Here we collect 10 crystals of space group R3 and their band gap and formation energy. Every value was calculated with WC, using SIESTA.

| crystal | band gap (eV) | formation energy (eV/atom) |
|---|---|---|
| NaNb2CuO6 | 0.8 | -2.279 |
| InAu4Bi | 0.0 | -0.044 |
| Pt4Bi7Sb | 0.0 | -0.195 |
| Al3GaS6 | 1.8 | -1.125 |
| La5ScO9 | 3.8 | -3.560 |
| NaLiTa2O6 | 4.5 | -2.857 |
| RbLiNb2O6 | 3.9 | -2.637 |
| Zn4CdCuO6 | 0.0 | -1.316 |
| Pt4Pb7Sb | 0.0 | -0.087 |
| Li2TaNbO6 | 3.4 | -2.854 |

There is a rough trend that the band gap is smaller where the formation energy is higher. Al3GaS6 and NaNb2CuO6 do not follow this. The formation energy of Al3GaS6 is higher (-1.125 eV/atom versus -2.279 eV/atom), but its band gap of 1.8 eV is larger than the 0.8 eV of NaNb2CuO6.